Crystals of space group R3m: band gap, mean nearest-neighbour distance and density

VASP calculations with r2SCAN+rVV10 gave the band gap, mean nearest-neighbour distance and density of the 18 crystals of space group R3m in the table.

```
crystal    band gap (eV)  mean nearest-neighbour distance (Å)  density (g/cm³)
GeSb2Te3S            0.4                                2.898            5.933
Sc2GeTe4             0.0                                2.847            5.429
ZnSnBi2              0.0                                2.778            7.343
BiSbS3               0.8                                2.737            5.618
GaAlSb2              0.7                                2.655            4.878
ScInAsCl             1.5                                2.622            3.854
InSbAsP              0.0                                2.606            4.689
Ga2TeSe              0.9                                2.497            5.219
GaAlAs2              1.4                                2.449            4.517
GaSe                 1.4                                2.446            5.018
ReSeS                0.0                                2.432            8.675
MoS2                 1.0                                2.404            4.920
GaAlP2               1.8                                2.360            3.253
NbSbN2Cl2            0.0                                2.315            4.936
Hf3N2                0.0                                2.239           13.635
BSbAsP               0.0                                2.137            5.322
CaZnO2               1.9                                2.028            3.931
Sn2C3                0.0                                1.888            6.420
```

A higher density generally goes with a smaller band gap here, though not in every case. Not every pair fits. Although the density of BiSbS3 is higher than that of InSbAsP (5.618 g/cm³, 4.689 g/cm³), its band gap, 0.8 eV, is larger than the 0.0 eV of InSbAsP. The same deviation occurs for GeSb2Te3S and NbSbN2Cl2. With 5.933 g/cm³ against 4.936 g/cm³, GeSb2Te3S has the higher density, yet its band gap of 0.4 eV is larger than the 0.0 eV of NbSbN2Cl2. Going down the group in GaAlP2 3.253 g/cm³, GaAlAs2 4.517 g/cm³, GaAlSb2 4.878 g/cm³, each substitution increases the density.